## A table of mean nearest-neighbour distance and density for crystals that contain antimony

We used the unnamed code with PBE to calculate the mean nearest-neighbour distance and density of 11 crystals that contain antimony. The table shows what came out.

| crystal | structure | mean nearest-neighbour distance (Å) | density (g/cm³) |
|---|---|---|---|
| BaPd2BiSb | Pmm2 | 2.927 | 8.7 |
| Au2BiSbTe4 | Cc | 2.789 | 8.2 |
| SnSb7 | R-3 | 2.997 | 6.6 |
| Ga5BiSb4 | I-4m2 | 2.705 | 5.7 |
| GeSb2Te2S2 | I-4m2 | 2.824 | 5.5 |
| GaIn2SbAs2 | Imm2 | 2.590 | 5.3 |
| AlGa5Sb2As4 | P1 | 2.517 | 5.0 |
| GeSb2Te2S2 | Imm2 | 2.631 | 4.8 |
| NaCa2Sb3O10 | P4/mmm | 2.087 | 4.5 |
| AlB2Sb3P6 | P31m | 2.221 | 4.1 |
| Li2BSb | Heusler | 2.702 | 4.0 |

The largest mean nearest-neighbour distance we found belongs to SnSb7, at 2.997 Å. The smallest belongs to NaCa2Sb3O10, at 2.087 Å. Most of the time, the crystals whose mean nearest-neighbour distance is larger are also the ones whose density is higher. This does not hold for Li2BSb and AlGa5Sb2As4, though: the mean nearest-neighbour distance of Li2BSb is larger (2.702 Å compared with 2.517 Å), yet its density is lower than that of AlGa5Sb2As4 (4.0 g/cm³ compared with 5.0 g/cm³). The mean nearest-neighbour distance is almost the same for Au2BiSbTe4 (2.789 Å) and GeSb2Te2S2 (I-4m2) (2.824 Å), while the density differs clearly: 8.2 g/cm³ against 5.5 g/cm³.